Band gap, Debye temperature and Young's modulus across crystals that contain yttrium

Ran 6 crystals that contain yttrium in SIESTA with optB88-vdW. The table lists the resulting band gap, Debye temperature and Young's modulus.

\begin{tabular}{lrrr}
\hline
crystal & band gap (eV) & elastic Debye temperature (K) & Young's modulus (GPa) \\
\hline
Y2PN (P4/mmm) & 0.0 & 505.85 & 196.99 \\
Y2InN3 (P-3m1) & 1.3 & 501.22 & 221.47 \\
YAlN2 (P3m1) & 2.0 & 429.45 & 109.43 \\
YGaN2 (R-3m) & 1.6 & 375.99 & 116.16 \\
YS (rock salt) & 0.0 & 373.34 & 118.62 \\
SrYPb6 (Fm-3m) & 0.0 & 126.89 & 36.55 \\
\hline
\end{tabular}

Sorting by Debye temperature says little about band gap here. YGaN2 and YS have nearly the same Debye temperature (375.99 K and 373.34 K). Their band gaps differ clearly: 1.6 eV and 0.0 eV.